# Table of lattice parameter a and density for crystals of space group P6_3/m

For 6 crystals of space group P6_3/m, the table gives the lattice parameter a and density as calculated in GPAW 26.7.0 at the PBE level.

```
crystal,a (Å),density (g/cm³)
Si3N4,7.688,3.101
NaMo3Se3,8.827,5.985
Ta3S4,9.677,8.229
Si3P4,9.799,2.256
Si3As4,10.231,3.563
Si3Sb4,11.026,4.131
```

Sorting the rows by lattice parameter a leaves the density without any recognisable pattern. Ta3S4 and Si3P4 have nearly the same lattice parameter a, 9.677 Å and 9.799 Å, but clearly different densities: 8.229 g/cm³ and 2.256 g/cm³.